Formation energy, lattice parameter c and maximum zone-centre phonon frequency without LO shift calculated for crystals of space group Pmmm that contain carbon

SevenNet-l3i5 calculations with SevenNet were performed for 10 crystals of space group Pmmm that contain carbon, and the resulting formation energy, lattice parameter c and maximum zone-centre phonon frequency without LO shift are given in the table.

```
crystal,formation energy (eV/atom),c (Å),"max. phonon at Γ, no LO shift (cm⁻¹)"
Cu3SeC,0.477,6.6942,634.2
Cd3TeC,0.456,7.0345,573.7
Cd3CS,0.437,6.2781,653.2
Cd3SeC,0.416,6.5202,619.7
In2Pt10SeC,0.013,8.0136,264.6
In2Pt10CS,0.012,7.8454,263.7
In2Pt10TeC,-0.008,8.0969,228.0
Zr2TiVC4,-0.588,6.4001,717.9
Zr3Ti3In2C2,-0.603,8.8466,545.5
Hf4CN3,-1.626,6.4640,606.3
```

A broad inverse correlation between maximum zone-centre phonon frequency without LO shift and lattice parameter c is observed, with a higher maximum zone-centre phonon frequency without LO shift mostly going together with a smaller lattice parameter c. An exception is provided by Cu3SeC and Hf4CN3: Cu3SeC has the higher maximum zone-centre phonon frequency without LO shift (634.2 cm⁻¹ against 606.3 cm⁻¹), yet its lattice parameter c is larger (6.6942 Å against 6.4640 Å). Among the crystals listed, Zr2TiVC4 exhibits the highest maximum zone-centre phonon frequency without LO shift, at 717.9 cm⁻¹, while In2Pt10TeC exhibits the lowest, at 228.0 cm⁻¹.